Listed are 11 films that contain arsenic with their band gap, mean nearest-neighbour distance and surface energy, as calculated with r2SCAN in VASP.

<table>
<tr><th>crystal</th><th>crystal structure</th><th>film</th><th>band gap (eV)</th><th>mean nearest-neighbour distance (Å)</th><th>surface energy (J/m²)</th></tr>
<tr><td>B5Sb2AsP2(11-20)</td><td>R3m</td><td>5.2 Å</td><td>0.0</td><td>1.995</td><td>1.3</td></tr>
<tr><td>LiRh2As(110)</td><td>Heusler</td><td>6.2 Å</td><td>0.0</td><td>2.486</td><td>1.1</td></tr>
<tr><td>GaAlAs2(11-20)</td><td>R3m</td><td>8.0 Å</td><td>1.4</td><td>2.432</td><td>0.8</td></tr>
<tr><td>AlInAsP(11-20)</td><td>P3m1</td><td>6.2 Å</td><td>1.4</td><td>2.407</td><td>0.7</td></tr>
<tr><td>BaCdAsF(100)</td><td>P4/nmm</td><td>8.8 Å</td><td>1.3</td><td>2.618</td><td>0.7</td></tr>
<tr><td>In2AsP(11-20)</td><td>R3m</td><td>10.6 Å</td><td>1.2</td><td>2.571</td><td>0.6</td></tr>
<tr><td>Al2In3As3P2(010)</td><td>Cm</td><td>4.1 Å</td><td>2.1</td><td>2.399</td><td>0.6</td></tr>
<tr><td>Al2InAs3(11-20)</td><td>P3m1</td><td>4.1 Å</td><td>2.2</td><td>2.427</td><td>0.6</td></tr>
<tr><td>Ga5Sb2As2P(11-20)</td><td>R3m</td><td>8.2 Å</td><td>1.1</td><td>2.468</td><td>0.6</td></tr>
<tr><td>AlTlAsP(11-20)</td><td>P3m1</td><td>8.2 Å</td><td>1.2</td><td>2.439</td><td>0.4</td></tr>
<tr><td>GaInAsN(11-20)</td><td>R3m</td><td>7.2 Å</td><td>0.3</td><td>2.145</td><td>-0.1</td></tr>
</table>

No clear link between the surface energy and the mean nearest-neighbour distance appears here. The largest mean nearest-neighbour distance is found for BaCdAsF(100) and the smallest mean nearest-neighbour distance for B5Sb2AsP2(11-20), at 2.618 Å and 1.995 Å.